## Worked example: density and elastic constant C12 of crystals that contain mercury

The density and elastic constant C12 of 11 crystals that contain mercury appear in the table that follows. They come from calculations with PET-MAD-S 1.6, carried out in UPET 0.3.1.

```
crystal,structure,density (g/cm³),C12 (GPa)
Hg5Te4Se,I-4,7.70,31.27
Hg6TeSe2S3,P3m1,7.62,40.50
CaHg5,F-43m,10.79,36.57
Cd2Hg5S7,R3m,6.64,48.13
LiHgC12,P6/mmm,3.39,114.00
Li3Hg,Fm-3m,5.37,26.92
CdHg3Te4,P-43m,7.17,35.56
Ag2HgGeS4,I-4,5.51,51.03
Hg5SeS4,I-4m2,7.49,34.43
CdHgSeS,P3m1,6.40,44.81
Cu2Hg3Pt3,P4mm,16.30,88.44
```

No clear tendency links the densities to the elastic constants C12 of these crystals. No crystal in the table exceeds the elastic constant C12 of LiHgC12, which is 114.00 GPa, and none falls below that of Li3Hg, which is 26.92 GPa. Whether all of these crystals can actually be made is not something these calculations reveal, and some have so far existed only on paper.